Crystals that contain silicon: minimum direct gaps

The minimum direct gaps given here for 11 crystals that contain silicon were calculated, with PBE as the method and Elk as the code. Before these calculations, the structures had been relaxed with PBEsol. The column with the mean atomic mass needs no calculation, since the formula fixes it.

| crystal | structure | mean atomic mass (u) | minimum direct gap (eV) |
|---|---|---|---|
| SiGeO4 | Cmmm | 27 | 3.1 |
| SiSnC2 | P-4m2 | 43 | 2.1 |
| SiSn | P6_3mc | 73 | 0.4 |
| Si2SnC3 | I-4m2 | 35 | 1.7 |
| RuSi | P2_13 | 65 | 0.3 |
| Si2GeC3 | I-4m2 | 27 | 2.1 |
| Si7Sn | I-42m | 39 | 0.6 |
| ZnSiN2 | R3m | 30 | 0.7 |
| Si3SnC4 | Amm2 | 31 | 1.3 |
| ZnSiAs2 | I-42d | 61 | 1.1 |
| Mg2Si | antifluorite | 26 | 2.0 |

At the top of the range in minimum direct gap sits SiGeO4 with 3.1 eV, and at the bottom RuSi with 0.3 eV. In most cases, the crystal with the higher mean atomic mass has the smaller minimum direct gap. Compare SiSnC2 and ZnSiN2: SiSnC2 has a higher mean atomic mass, 43 u against 30 u, and still its minimum direct gap of 2.1 eV is larger than the 0.7 eV of ZnSiN2.